## Calculated Young's modulus, c-axis lattice thermal conductivity at 300 K and Poisson's ratio of crystals that contain scandium

Listed are 10 crystals that contain scandium with their Young's modulus, c-axis lattice thermal conductivity at 300 K and Poisson's ratio, as calculated with PET-MAD-S 1.6 in UPET.

```
crystal,structure,Young's modulus (GPa),c-axis lattice thermal conductivity at 300 K (W/(m K)),Poisson's ratio
Sc3AlN4,R-3m,389,19.35,0.19
ScAl2InN4,R-3m,372,9.45,0.23
Y2ScInN4,R-3m,261,6.22,0.24
YScInN3,P3m1,264,8.99,0.25
ScAl2GaN4,P-42m,230,78.15,0.29
ScBS3,R-3c,95,5.65,0.30
ScGa5N6,P3m1,214,54.48,0.30
ScN,P6_3/mmc,178,119.09,0.31
ScInN2,P-4m2,132,45.47,0.34
CuScO2,R-3m,138,39.26,0.34
```

The Poisson's ratio averages 0.24 among the 3 crystals that contain aluminium and 0.30 among the rest. A higher Young's modulus tends to go with a lower Poisson's ratio. CuScO2 departs from this: its Young's modulus is higher than that of ScBS3 (138 GPa against 95 GPa), yet its Poisson's ratio is higher (0.34 against 0.30).